**Calculated density, band gap and mean nearest-neighbour distance for crystals that contain oxygen**

For 7 crystals that contain oxygen, we calculated the density, band gap and mean nearest-neighbour distance with LDA in VASP, and the results are listed in the table. One column is not a result of the calculations at all: the mean atomic mass is given by the formula.

| crystal | structure | mean atomic mass (u) | density (g/cm³) | band gap (eV) | mean nearest-neighbour distance (Å) |
|---|---|---|---|---|---|
| HfTi3O8 | C222 | 37.51 | 5.328 | 2.242 | 1.9229 |
| Sr2NbAlO6 | P4/mmm | 39.11 | 5.569 | 0.448 | 2.0591 |
| SnO2 | Fd-3m | 50.24 | 2.950 | 1.744 | 1.9027 |
| AlBiO3 | R3c | 56.79 | 8.826 | 2.768 | 1.9649 |
| NbSeO | P6_3mc | 62.63 | 6.398 | 0.000 | 2.2397 |
| InO | I4/mmm | 65.41 | 6.164 | 0.693 | 2.1753 |
| HfPbSO2 | P4/mmm | 89.95 | 8.959 | 1.245 | 2.2982 |

If we sort the table by mean nearest-neighbour distance, HfPbSO2 comes out on top with 2.2982 Å and SnO2 at the bottom with 1.9027 Å. In most cases, going to a crystal with a higher mean atomic mass also brings a larger mean nearest-neighbour distance. The tendency does not hold everywhere. Take SnO2 and HfTi3O8: SnO2 has the higher mean atomic mass, 50.24 u against 37.51 u, but its mean nearest-neighbour distance of 1.9027 Å is smaller than the 1.9229 Å of HfTi3O8.